# Nitrogen interstitials: maximum shift of a host atom and defect formation energy

The table lists the maximum shift of a host atom and defect formation energy of 21 nitrogen interstitials, calculated with MACE-MPA-0 in MACE 0.3.16.

```
crystal    crystal structure                                                                     defect  max. shift of a host atom (Å)  defect formation energy (eV)
RhIr3O8                 P2/m                                           N interstitial, cell of 25 atoms                           0.90                           3.8
Sc4AlN5                 C2/m                                           N interstitial, cell of 31 atoms                           0.88                           3.1
GaAlN2                  C222  N interstitial, −1.5% biaxial strain in the (110) plane, cell of 33 atoms                           0.66                           4.1
Sc3AlN4               I4/mmm                                           N interstitial, cell of 33 atoms                           0.64                           2.5
AlN                   I4/mmm    N interstitial, −2% biaxial strain in the (001) plane, cell of 33 atoms                           0.64                           6.2
TiN                   I4/mmm  N interstitial, −4.5% biaxial strain in the (001) plane, cell of 33 atoms                           0.63                           5.1
Ta3Nb2C5                C2/m                                           N interstitial, cell of 31 atoms                           0.44                           2.7
TiNbCN                   R3m                                           N interstitial, cell of 29 atoms                           0.40                           2.5
YTaCu2Si4               P4mm                                           N interstitial, cell of 33 atoms                           0.35                          -1.2
Ti3CN2                 P-3m1                                           N interstitial, cell of 25 atoms                           0.34                           2.9
W3MoB8                  P3m1                                           N interstitial, cell of 49 atoms                           0.32                           2.1
TaW                     Cmmm                                           N interstitial, cell of 33 atoms                           0.30                          -0.6
SrAl4                 I4/mmm                                           N interstitial, cell of 26 atoms                           0.28                          -1.1
HfTiC2                  R-3m                                           N interstitial, cell of 29 atoms                           0.26                           2.3
Pt                       fcc                                           N interstitial, cell of 28 atoms                           0.19                           2.3
Mo2AlC              P6_3/mmc                                           N interstitial, cell of 33 atoms                           0.16                          -1.4
Al7Ni                   C2/m                                           N interstitial, cell of 33 atoms                           0.14                          -1.0
Ti5Ge3              P6_3/mcm                                           N interstitial, cell of 33 atoms                           0.14                          -3.8
TiTaAl6               P4/mmm                                           N interstitial, cell of 33 atoms                           0.11                          -1.2
Fe3N                  P6_322                                           N interstitial, cell of 25 atoms                           0.07                           0.3
Ti2N                P4_2/mnm                                           N interstitial, cell of 25 atoms                           0.07                           2.6
```

In most pairs of crystals, the one with the higher defect formation energy also has the larger maximum shift of a host atom. Compare the N interstitial in Ti2N with the N interstitial in YTaCu2Si4: the N interstitial in Ti2N has the higher defect formation energy (2.6 eV versus -1.2 eV) but the smaller maximum shift of a host atom (0.07 Å versus 0.35 Å). The defects are neutral, and their energies refer to atoms exchanged with the pure elements.